**Calculated mean nearest-neighbour distance, elastic constant C44 and transverse speed of sound of crystals of space group P6_3/mmc**

The table below lists the mean nearest-neighbour distance, elastic constant C44 and transverse speed of sound of 14 crystals of space group P6_3/mmc, as calculated with PET-OMat-S in UPET 0.3.1.

| crystal | mean nearest-neighbour distance (Å) | C44 (GPa) | transverse speed of sound (km/s) |
|---|---|---|---|
| Mg | 3.1766 | 14.58 | 3.06 |
| La2Ir2I | 2.9853 | 16.14 | 1.60 |
| Nb2Al3Pt | 2.6330 | 93.90 | 3.49 |
| MgVAs2 | 2.5911 | 54.41 | 2.74 |
| CoCu3 | 2.5299 | 49.10 | 2.46 |
| MgSc2N | 2.4816 | 18.01 | 3.47 |
| MgVP2 | 2.4791 | 57.68 | 3.40 |
| CrNiGe | 2.4569 | 64.50 | 2.95 |
| Nb2BP | 2.3695 | 184.64 | 4.56 |
| CrCoSi | 2.3605 | 46.98 | 3.23 |
| AlMo3C2 | 2.2310 | 121.02 | 3.71 |
| ScReC2 | 2.1878 | 178.90 | 4.15 |
| NbVN2 | 2.1223 | 224.04 | 5.61 |
| VCrN2 | 2.0450 | 244.51 | 6.15 |

- The highest elastic constant C44 in the table belongs to VCrN2 (244.51 GPa), the lowest to Mg (14.58 GPa).
- On the whole, crystals with a higher transverse speed of sound also have a higher elastic constant C44.
- One exception is MgSc2N. Its transverse speed of sound of 3.47 km/s exceeds the 2.95 km/s of CrNiGe, while its elastic constant C44, at 18.01 GPa, is lower than that of CrNiGe, at 64.50 GPa.
- The 3 crystals that contain niobium have a mean elastic constant C44 of 167.53 GPa, the others one of 78.71 GPa.